We report the minimum direct gap, ionisation energy and electron affinity of 9 films that contain carbon, calculated at the WC level with SIESTA 5.4.2. The crystal structures had previously been relaxed with PBEsol.

| crystal | crystal structure | film | minimum direct gap (eV) | ionisation energy (eV) | electron affinity (eV) |
|---|---|---|---|---|---|
| SnC(110) | zinc blende | 7.1 Å, H-capped | 2.23 | 4.5 | 2.4 |
| Al4C3(11-20) | R-3m | 6.7 Å | 1.66 | 4.7 | 3.3 |
| SiC(110) | zinc blende | 10.8 Å, H-capped | 1.83 | 5.1 | 3.4 |
| Al2TeC(11-20) | R3m | 3.6 Å | 1.57 | 4.9 | 3.5 |
| VGaC2(11-20) | P6_3mc | 8.2 Å | 0.48 | 4.3 | 3.9 |
| Ga3InC3(11-20) | P-6m2 | 3.4 Å | 0.69 | 4.5 | 4.0 |
| SnGeSiC(11-20) | R3m | 3.7 Å | 0.95 | 4.8 | 4.0 |
| In2TeC(11-20) | R3m | 7.9 Å | 0.79 | 4.8 | 4.1 |
| Si5C(100) | Imm2 | 3.5 Å | 1.37 | 5.1 | 4.2 |

The largest minimum direct gap in the table belongs to SnC(110) (2.23 eV), and the smallest to VGaC2(11-20) (0.48 eV). In broad terms, the electron affinity tends to be smaller where the minimum direct gap is larger. One exception is Si5C(100) relative to VGaC2(11-20). The minimum direct gap is 1.37 eV for Si5C(100) and 0.48 eV for VGaC2(11-20), but the electron affinity of Si5C(100), 4.2 eV, is larger than the 3.9 eV of VGaC2(11-20).